We calculated formation energy and elastic constant C12 for 8 crystals that contain tellurium with PET-OMAD-S, using UPET, and put the results in the table below. Just to be clear, the mean atomic mass comes from the formula, not from the calculations.

```
crystal             mean atomic mass (u)  formation energy (eV/atom)  C12 (GPa)
InAuTe2 (R3m)                     141.75                      -0.124         50
GaAgTeSe (P4/mmm)                  96.04                      -0.160         84
GaIn2Te2Se (P3m1)                 105.59                      -0.307         36
RuTe2 (Pa-3)                      118.76                      -0.318         53
CdTe (wurtzite)                   120.00                      -0.379         34
Zn4BeTe5 (I-4m2)                   90.85                      -0.383         21
Cd5Te2SeS2 (I-4m2)                 96.03                      -0.494         30
Al2TeS2 (I4_1md)                   49.14                      -0.854          7
```

There's a general trend here: the higher the formation energy, the higher the elastic constant C12, more or less. One exception is InAuTe2 against GaAgTeSe: InAuTe2 has the higher formation energy (-0.124 eV/atom versus -0.160 eV/atom), but its elastic constant C12 is lower, 50 GPa versus 84 GPa. The highest elastic constant C12 in the table belongs to GaAgTeSe, at 84 GPa, and the lowest to Al2TeS2, at 7 GPa.